We consider here 9 crystals of space group P-3m1, whose density of states near the Fermi level, minimum optical phonon frequency and mean nearest-neighbour distance were computed with PBEsol in the unnamed code and are listed in the table that follows.

```
crystal   DOS within 0.2 eV of the Fermi level (states/eV per atom)  min. optical phonon at Γ (cm⁻¹)  mean nearest-neighbour distance (Å)
AgSn                                                           0.43                             21.3                               2.9017
MnCu2N2                                                        0.28                             47.7                               2.0188
Ta2Nb4C3                                                       0.32                             53.6                               2.1784
Co2RuSi6                                                       0.35                            101.3                               2.2875
Nb2VC3                                                         0.42                            143.1                               2.1585
TaW2                                                           0.43                            152.5                               2.7534
Al3Ru2                                                         0.37                            154.6                               2.4934
Al3Rh2                                                         0.57                            167.9                               2.4976
TiAl2Ru3                                                       0.60                            176.4                               2.5761
```

There is a general tendency for the mean nearest-neighbour distance to be larger in those crystals whose density of states near the Fermi level is higher. Compare Nb2VC3 with Co2RuSi6. With 0.42 states/eV per atom against 0.35 states/eV per atom, Nb2VC3 has a higher density of states near the Fermi level, yet its mean nearest-neighbour distance of 2.1585 Å is smaller than the 2.2875 Å of Co2RuSi6.